**Computed minimum direct gap and extinction coefficient at 589 nm: crystals that contain phosphorus**

The minimum direct gap and extinction coefficient at 589 nm shown here for 19 crystals that contain phosphorus are calculated values. VASP was used, with r2SCAN as the method.

```
crystal        structure  minimum direct gap (eV)  extinction coefficient at 589 nm
BaHfP2O8           P-3m1                      5.3                             0.000
Mg2PN3            Cmc2_1                      5.1                             0.000
BP           zinc blende                      3.6                             0.000
Si2PN3              P2_1                      2.7                             0.000
Ge2PN3              P2_1                      1.8                             0.438
MgGeP2             I-42d                      1.7                             0.001
MgSiP2             I-42d                      1.6                             0.002
MgBe3Ge4P8            C2                      1.4                             0.059
ZnSnP2             I-42d                      1.3                             0.357
CdGeP2             I-42d                      1.2                             0.451
CuSiPS               R3m                      1.2                             0.440
BaSrP2O6              Cm                      1.1                             0.578
Al3B3SbP2N3         P31m                      0.9                             0.078
Sc2In2P3F3            C2                      0.9                             0.830
CdSiP2             P-4m2                      0.8                             0.177
Mg2AsP7               P1                      0.8                             0.307
MgPbP2             I-42d                      0.8                             1.628
CaMg2PN           P4/mmm                      0.6                             0.545
CdSnP2             P-4m2                      0.3                             0.789
```

Minimum direct gap and extinction coefficient at 589 nm tend to run in opposite directions: where the minimum direct gap is larger, the extinction coefficient at 589 nm is mostly lower. CdGeP2 and CdSiP2 go against this. Although the minimum direct gap of CdGeP2 (1.2 eV) is larger than that of CdSiP2 (0.8 eV), a higher extinction coefficient at 589 nm is obtained for CdGeP2: 0.451 against 0.177.